Let's start with the table. It has 9 crystals of space group P3m1, and the formation energy and volume per atom for each come from calculations with PBE+D3(BJ) in VASP.

```
crystal,formation energy (eV/atom),volume per atom (Å³)
NbSn3SeS7,-0.42,21.243
TaMo2SnSe3S5,-0.66,19.704
Ti2Re2SeS7,-0.80,17.826
Ga2As3P4N3,0.36,27.462
Bi7AsTe4,-0.07,32.155
GaTlS2,-0.40,24.058
Sb5AsTe3Se3,-0.13,28.015
Re4TeSe5S2,-0.13,18.932
Mo4TeSe4S3,-0.73,19.233
```

If you sort by volume per atom, you'll see that the formation energy mostly goes up along with it, so a larger volume per atom tends to come with a higher formation energy. If you compare NbSn3SeS7 with Re4TeSe5S2, it goes against the trend. NbSn3SeS7 has the larger volume per atom (21.243 Å³ against 18.932 Å³), and still its formation energy (-0.42 eV/atom) is lower than that of Re4TeSe5S2 (-0.13 eV/atom). The volume per atom spans from 17.826 Å³ for Ti2Re2SeS7 up to 32.155 Å³ for Bi7AsTe4.